For 7 point defects in crystals that contain tin, the defect formation energy and density of states near the Fermi level given below were obtained from rev-vdW-DF2 calculations performed with Quantum ESPRESSO 7.5.

| crystal | crystal structure | defect | defect formation energy (eV) | DOS within 0.4 eV of the Fermi level (states/eV per atom) |
|---|---|---|---|---|
| NbW2SnS8 | P-6m2 | W vacancy, cell of 35 atoms | 5.03 | 0.30 |
| PtSnTe4 | P2/m | Te-on-Pt antisite, cell of 24 atoms | 1.41 | 0.45 |
| ReMoSn2S8 | Pmm2 | S interstitial, cell of 25 atoms | 0.70 | 0.33 |
| CdSnTeSe | R3m | Te-on-Se antisite, cell of 28 atoms | 0.10 | 0.19 |
| WSnSe2S2 | P3m1 | S vacancy (next to 3 W), cell of 23 atoms | 4.07 | 0.36 |
| PtSnSe4 | P-3m1 | Sn vacancy, cell of 23 atoms | 2.88 | 0.33 |
| Mo2Sn2Se7S | P3m1 | Se vacancy (site 2 of 7), cell of 35 atoms | 2.53 | 0.51 |

Within this set, the defect formation energy does not vary in any consistent way with the density of states near the Fermi level. The highest density of states near the Fermi level in the table is that of the Se vacancy in Mo2Sn2Se7S, at 0.51 states/eV per atom, whereas the Te-on-Se antisite in CdSnTeSe, at 0.19 states/eV per atom, has the lowest. Defect energies are reported for neutral defects, with the pure elements as the reservoirs for the exchanged atoms.